# Computed minimum direct gap, electron affinity and ionisation energy of films that contain oxygen

We run CP2K with LDA on 9 films that contain oxygen and report their calculated minimum direct gap, electron affinity and ionisation energy in the table. The structures come from a prior relaxation with PBE.

| crystal | crystal structure | film | minimum direct gap (eV) | electron affinity (eV) | ionisation energy (eV) |
|---|---|---|---|---|---|
| Ag2O(111) | Pn-3m | 11.1 Å | 0.28 | 5.272 | 5.55 |
| MgZnCdO3(11-20) | P3m1 | 9.4 Å | 0.73 | 4.762 | 5.46 |
| NaVO3(001) | C2/c | 5.6 Å | 3.06 | 4.436 | 7.49 |
| ScZnInO4(11-20) | R3m | 6.9 Å | 1.62 | 4.226 | 5.85 |
| MgZnO2(11-20) | R3m | 8.2 Å | 1.86 | 4.077 | 5.82 |
| YZnAsO(100) | P4/nmm | 4.0 Å | 0.94 | 3.516 | 4.46 |
| Mg2ZnO3(001) | Immm | 13.6 Å | 1.23 | 3.342 | 4.57 |
| Mg5ZnO6(100) | C2/m | 19.2 Å | 3.14 | 2.296 | 5.29 |
| LaYO3(010) | P2_1/m | 7.6 Å | 3.13 | 1.658 | 4.58 |

- At 3.14 eV, the minimum direct gap of Mg5ZnO6(100) exceeds that of every other crystal here, and at 0.28 eV, the minimum direct gap of Ag2O(111) falls below all the rest.
- A larger electron affinity tends to go with a smaller minimum direct gap in this set.
- One exception involves NaVO3(001) and YZnAsO(100). The electron affinity of NaVO3(001) is larger (4.436 eV against 3.516 eV), but its minimum direct gap is larger (3.06 eV against 0.94 eV).